**Distance to the site's neighbours and change in volume per atom for a set of tin-doped crystals**

For 9 tin-doped crystals, distance to the site's neighbours and change in volume per atom were computed at the SevenNet-0 level using SevenNet 0.13.0 and are summarized in the table.

```
crystal	crystal structure	defect	mean distance to neighbours (Å)	change in volume (%)
RuO2	P4_2/mnm	Sn-doped, cell of 24 atoms	2.089	2.30
TaNb2CN2	P3m1	Sn-doped, cell of 24 atoms	2.389	1.61
InCuSe2	I-42d	Sn-doped, cell of 32 atoms	2.706	0.48
NbGaO4	C2/m	Sn-doped, cell of 36 atoms	2.083	2.05
Al2GaP3	P3m1	Sn-doped, cell of 24 atoms	2.545	1.91
Ga3InAs4	P-43m	Sn-doped, cell of 32 atoms	2.681	1.61
Mg	hcp	Sn-doped, cell of 36 atoms	3.208	0.06
Ga2Te5	I4/m	Sn-doped, cell of 28 atoms	2.825	1.35
AlIn2SbP2	Imm2	Sn-doped, cell of 30 atoms	2.734	-0.06
```

A larger change in volume per atom is mostly accompanied by a smaller distance to the site's neighbours. For Sn-doped RuO2 and Sn-doped NbGaO4 the trend does not hold: Sn-doped RuO2 has the larger change in volume per atom (2.30 %, 2.05 % for Sn-doped NbGaO4), and its distance to the site's neighbours of 2.089 Å is larger than the 2.083 Å of Sn-doped NbGaO4. The distance to the site's neighbours ranges from 2.083 Å for Sn-doped NbGaO4 to 3.208 Å for Sn-doped Mg.